**Survey of longitudinal speed of sound and maximum zone-centre phonon frequency without LO shift across crystals of space group Pm**

The 14 crystals of space group Pm considered here were each calculated with PET-OMat-S+D3(BJ), using UPET 0.3.1, and their longitudinal speed of sound and maximum zone-centre phonon frequency without LO shift are collected in the table.

```
crystal      longitudinal speed of sound (km/s)  max. phonon at Γ, no LO shift (cm⁻¹)
TaNbAs2O10                                  6.0                                   860
Ga4SbAsP2                                   4.9                                   349
Ga2B2Sb2AsP                                 5.0                                   586
Zn2TeSe                                     4.0                                   218
Nb3Al3N8                                    6.8                                   943
BiSb3Te6                                    2.7                                   159
In4SbAsP2                                   4.1                                   297
In8As5P3                                    4.2                                   314
Si5SnN8                                     8.5                                  1065
Al2AsP                                      6.7                                   437
GaSb3Te5Se                                  2.8                                   176
Zn3HgSeS3                                   4.2                                   315
Mn3HgSeS3                                   4.0                                   291
Al4SbAsP2                                   6.0                                   423
```

For most pairs of crystals in the table, the one with the higher longitudinal speed of sound also has the higher maximum zone-centre phonon frequency without LO shift. An exception is Al2AsP. Its longitudinal speed of sound (6.7 km/s) is higher than that of TaNbAs2O10 (6.0 km/s), yet its maximum zone-centre phonon frequency without LO shift, 437 cm⁻¹, is lower than the 860 cm⁻¹ of TaNbAs2O10. The 3 crystals that contain tellurium have a mean maximum zone-centre phonon frequency without LO shift of 184 cm⁻¹, compared with 535 cm⁻¹ for the remaining ones. The maximum zone-centre phonon frequency without LO shift ranges from 159 cm⁻¹ for BiSb3Te6 to 1065 cm⁻¹ for Si5SnN8. A comparison of Nb3Al3N8 and Al2AsP shows that a nearly equal longitudinal speed of sound (6.8 km/s, 6.7 km/s) can go with a clearly different maximum zone-centre phonon frequency without LO shift (943 cm⁻¹, 437 cm⁻¹).

It should be kept in mind that such calculations do not show whether every one of these crystals can be synthesised. Some are known only on paper.